### Crystals that contain cobalt: calculated densities

The densities of 16 crystals that contain cobalt were determined by PBE calculations in VASP 6.6.1 and are presented below. Values of the mean atomic mass follow from the formula of each crystal and are not calculation results.

\begin{tabular}{lrr}
\hline
crystal & density (g/cm³) & mean atomic mass (u) \\
\hline
Co3Ir (P-6m2) & 12.64 & 92 \\
HfGa2Co2 (I4/mmm) & 9.80 & 87 \\
Zr4CoPt3Si4 (Pm) & 9.62 & 93 \\
YHfCoNi (Pmc2\_1) & 8.99 & 96 \\
TiNbVCo9 (P4mm) & 8.77 & 60 \\
Co2Ni3Pd3Ge8 (Pm) & 8.44 & 75 \\
EuCo2As2 (I4/mmm) & 8.23 & 84 \\
Nb4CoP (P4/mcc) & 8.14 & 77 \\
Al3Co2CuRu2 (P2/m) & 7.68 & 58 \\
CoPt2Si6 (Immm) & 7.57 & 69 \\
Al4CoNiRu2 (R-3m) & 6.99 & 53 \\
CoPdSi2 (P2\_1/m) & 6.89 & 55 \\
CoNi2SO6 (R3) & 5.23 & 30 \\
VCoO4 (Cmmm) & 5.16 & 29 \\
Co3NiSi8 (I4/mmm) & 4.94 & 38 \\
MnZnCo4S8 (F-43m) & 4.56 & 44 \\
\hline
\end{tabular}

The density ranges from 4.56 g/cm³ for MnZnCo4S8 to 12.64 g/cm³ for Co3Ir. A higher density is, for the most part, accompanied by a higher mean atomic mass. One departure from the trend concerns TiNbVCo9 and Nb4CoP: the density of TiNbVCo9 is higher (8.77 g/cm³ versus 8.14 g/cm³), yet its mean atomic mass (60 u) is lower than that of Nb4CoP (77 u). That Nb4CoP is less dense than TiNbVCo9 while having heavier atoms is explained entirely by its larger volume per atom, which is 15.8 Å³ for Nb4CoP and 11.4 Å³ for TiNbVCo9.